## Table of crystals of space group Pmn2_1 with their band gap and density

The table lists the band gap and density of 8 crystals of space group Pmn2_1, calculated with vdW-DF-C09 in SIESTA 5.4.2.

```
crystal,band gap (eV),density (g/cm³)
Ni2SiGe,0.000,7.136
GeSnS2,0.522,4.836
Sr2Ca2GeSn,0.334,3.894
Pt2SiGe,0.000,12.855
Mo2Te3Se,0.644,7.524
ZrTiGe2,0.000,6.848
ZrTiSi2,0.000,5.034
SnSiO4,1.622,5.760
```

Across the table, the density and the band gap vary without any evident connection. Crystals that contain tin, 3 in this table, reach a mean band gap of 0.826 eV, while the others average 0.129 eV.